Calculated gap between filled and empty levels and maximum atomic spin moment for point defects in crystals that contain aluminium

Here we give calculated gap between filled and empty levels and maximum atomic spin moment for 14 point defects in crystals that contain aluminium. All values come from HSE06@PBE runs in GPAW. Before these calculations, the crystal structures were relaxed with PBEsol.

| crystal | crystal structure | defect | gap between filled and empty levels (eV) | max. spin moment of an atom (μB) |
|---|---|---|---|---|
| AlPO4 | I-4 | P vacancy, −1% biaxial strain in the (001) plane, cell of 47 atoms | 3.0 | 0.754 |
| AlCl3 | – | 4.17% Se, sheet | 2.3 | 0.378 |
| K2AlF5 | P4/mmm | Hg-doped, cell of 32 atoms | 2.2 | 0.306 |
| AlGaO3 | P2_1 | 5.56% N | 3.0 | 0.288 |
| Al2O3 | C2/m | 16.7% N | 2.4 | 0.276 |
| AlHO2 | Pmn2_1 | H interstitial, cell of 33 atoms | 3.3 | 0.254 |
| InAlN2 | Cm | In vacancy, +1% biaxial strain in the (10-10) plane, cell of 31 atoms | 0.9 | 0.232 |
| GaAl3N4 | P-43m | Ga vacancy, cell of 31 atoms | 1.2 | 0.223 |
| Al3InO6 | Cm | 5.56% N | 1.6 | 0.219 |
| AlN | wurtzite | Al vacancy, +2.4% biaxial strain in the (0001) plane, cell of 47 atoms | 1.2 | 0.218 |
| AlBN2 | P-4m2 | C-doped, cell of 32 atoms | 1.8 | 0.208 |
| Al2TeSe | – | Sb-doped, sheet, cell of 36 atoms | 0.8 | 0.198 |
| Y6AlInN8 | C2/m | 6.25% C | 0.7 | 0.153 |
| AlF3 | ReO3 type | F vacancy, cell of 31 atoms | 2.2 | 0.096 |

Looking across the table, maximum atomic spin moment and gap between filled and empty levels mostly move together, a larger maximum atomic spin moment usually meaning a larger gap between filled and empty levels. Compare the In vacancy in InAlN2 and the F vacancy in AlF3: the In vacancy in InAlN2 has the larger maximum atomic spin moment, 0.232 μB against 0.096 μB, yet its gap between filled and empty levels of 0.9 eV is smaller than the 2.2 eV found for the F vacancy in AlF3. AlCl3 with 4.17% Se is another exception: its maximum atomic spin moment of 0.378 μB is larger than the 0.254 μB of the H interstitial in AlHO2, yet its gap between filled and empty levels of 2.3 eV is smaller than the 3.3 eV of the H interstitial in AlHO2. In this set, the maximum atomic spin moment is largest for the P vacancy in AlPO4 (0.754 μB) and smallest for the F vacancy in AlF3 (0.096 μB).